## Calculated net spin moment per atom and work function for films that contain cobalt

This table covers 12 films that contain cobalt. Listed are net spin moment per atom and work function, calculated at the WC level with SIESTA. Crystal structures were relaxed beforehand with PBE.

```
crystal          crystal structure                    film  net moment per atom (μB)  work function (eV)
Co2PdPt(110)                  Pmmm                   6.5 Å                      1.20                5.15
Fe3Co2B5(010)                    –  7 Å, Co at the surface                      0.41                5.10
FeCoB2(100)                 Pmn2_1                   6.0 Å                      0.32                4.94
FeCo2Pt3(010)                 C2/m                   3.8 Å                      1.45                4.87
CoNi3Pd2(010)                 Amm2                   3.7 Å                      0.84                4.74
FeCo(110)                CsCl type                  10.0 Å                      2.26                4.72
MnFe2CoNi2(001)               P2/m                  12.2 Å                      2.03                4.72
ZnCo(10-10)              NiAs type                   4.5 Å                      0.73                4.50
Al2CoCuRu2(100)               Cmmm                   4.1 Å                      0.47                4.47
MnCoP(010)                    Pnma                   6.9 Å                      1.01                4.30
CoAg(11-20)                   R-3m                   9.5 Å                      0.90                4.01
ScTaCo2(110)                P4/mmm                   6.5 Å                      0.07                3.56
```

Knowing work function gives no clear indication of net spin moment per atom for these crystals. The 5 crystals that contain iron have a mean work function of 4.87 eV. The others average 4.39 eV.